For 6 crystals that contain caesium, we calculated mean nearest-neighbour distance and density of states near the Fermi level with PBEsol, using VASP. The results are given in the following table.

| crystal | structure | mean nearest-neighbour distance (Å) | DOS within 0.2 eV of the Fermi level (states/eV per atom) |
|---|---|---|---|
| CsRbAgAuCl6 | F-43m | 2.73 | 0.215 |
| Cs2AuCl4 | I4/mmm | 2.78 | 0.316 |
| CsScBr2Cl | P4/mmm | 2.82 | 0.527 |
| Cs2AgSbBr6 | P4/mmm | 2.94 | 0.137 |
| Cs4Sb3Br3 | Cm | 3.24 | 0.556 |
| CsK3 | P4/mmm | 4.61 | 0.898 |

When the crystals are compared pairwise, the one with the higher density of states near the Fermi level mostly has the larger mean nearest-neighbour distance too. Not every pair follows the rule. For Cs2AuCl4 the density of states near the Fermi level is 0.316 states/eV per atom and for Cs2AgSbBr6 it is 0.137 states/eV per atom, yet the mean nearest-neighbour distance of Cs2AuCl4 (2.78 Å) is smaller than that of Cs2AgSbBr6 (2.94 Å). Of all entries, CsRbAgAuCl6 shows the smallest mean nearest-neighbour distance, 2.73 Å, and CsK3 the largest, 4.61 Å.